Band gap, effective electron mass, minimum optical phonon frequency and effective hole mass of crystals that contain oxygen

Below are band gap, effective electron mass, minimum optical phonon frequency and effective hole mass for 9 crystals that contain oxygen. All values come from rVV10 calculations run in the unnamed code.

```
crystal    structure  band gap (eV)  electron mass (mₑ)  min. optical phonon at Γ (cm⁻¹)  hole mass (mₑ)
H4CN2O      P2_12_12           4.91                0.84                             96.8           2.860
WMo3O12           Pm           1.44                0.96                             45.8           1.770
WMoO6         P2_1/m           1.35                0.60                             43.7           1.767
WMoO6         Pmn2_1           1.31                0.83                             42.5           1.851
H4CN2O       P-42_1m           4.69                0.74                             38.6           4.758
Ba2TaBiO6       Pmm2           1.89                1.14                             23.5           1.122
ZnGeSn2O4     P4/nmm           0.87                0.46                           -110.2           1.371
Lu2Ge2O5       P-3m1           0.81                0.35                           -174.7           2.010
Y2Ge2O5        P-3m1           0.76                0.41                           -184.0           1.811
```

A larger effective electron mass tends to come with a larger band gap. The trend does not always hold. WMo3O12 has a larger effective electron mass than H4CN2O (P-42_1m) (0.96 mₑ against 0.74 mₑ), yet its band gap is smaller: 1.44 eV compared with 4.69 eV. The mean band gap is 0.81 eV among the 3 crystals that contain germanium and 2.60 eV among the others. For H4CN2O (P2_12_12) the effective electron mass is 0.84 mₑ, for WMoO6 (Pmn2_1) it is 0.83 mₑ, almost the same. The band gap, by contrast, is 4.91 eV for H4CN2O (P2_12_12) and 1.31 eV for WMoO6 (Pmn2_1). The band gap ranges from 0.76 eV for Y2Ge2O5 to 4.91 eV for H4CN2O (P2_12_12). The table reports imaginary phonon frequencies as negative numbers. Where one appears, the structure is not stable in this form. Some of these crystals exist only on paper. Calculations like these cannot tell whether each of them can be made.